**Calculated mean nearest-neighbour distance, minimum direct gap and ionisation energy, films that contain boron**

The table lists mean nearest-neighbour distance, minimum direct gap and ionisation energy for 7 films that contain boron. We compute all values with PBEsol in VASP.

| crystal | crystal structure | film | mean nearest-neighbour distance (Å) | minimum direct gap (eV) | ionisation energy (eV) |
|---|---|---|---|---|---|
| NaBF4(100) | Cmcm | 3.4 Å | 1.56 | 7.6 | 9.17 |
| LaBO3(010) | – | 8 Å, O at the surface | 1.57 | 3.6 | 6.33 |
| GaInBP3(11-20) | P3m1 | 7.5 Å | 2.16 | 1.0 | 5.14 |
| B2AsN(010) | C2/m | 6.6 Å | 1.60 | 0.4 | 5.09 |
| BPC2(110) | – | 11 Å, B at the surface | 1.65 | 0.4 | 5.05 |
| AlB3P2N2(010) | Cm | 7.6 Å | 1.67 | 0.9 | 4.85 |
| In2BSb3(100) | Imm2 | 8.4 Å | 2.45 | 0.2 | 4.50 |

In2BSb3(100) has the largest mean nearest-neighbour distance in the table, at 2.45 Å, and NaBF4(100) the smallest, at 1.56 Å. The ionisation energy and the mean nearest-neighbour distance tend to move in opposite directions: a higher ionisation energy usually comes with a smaller mean nearest-neighbour distance. Not every pair follows the pattern. For GaInBP3(11-20) and BPC2(110), the ionisation energies are 5.14 eV and 5.05 eV, so GaInBP3(11-20) has the higher ionisation energy, yet the mean nearest-neighbour distances are 2.16 Å and 1.65 Å, and the mean nearest-neighbour distance of GaInBP3(11-20) is the larger one. The ionisation energy hardly separates GaInBP3(11-20) (5.14 eV) from B2AsN(010) (5.09 eV). The mean nearest-neighbour distance does, with 2.16 Å against 1.60 Å.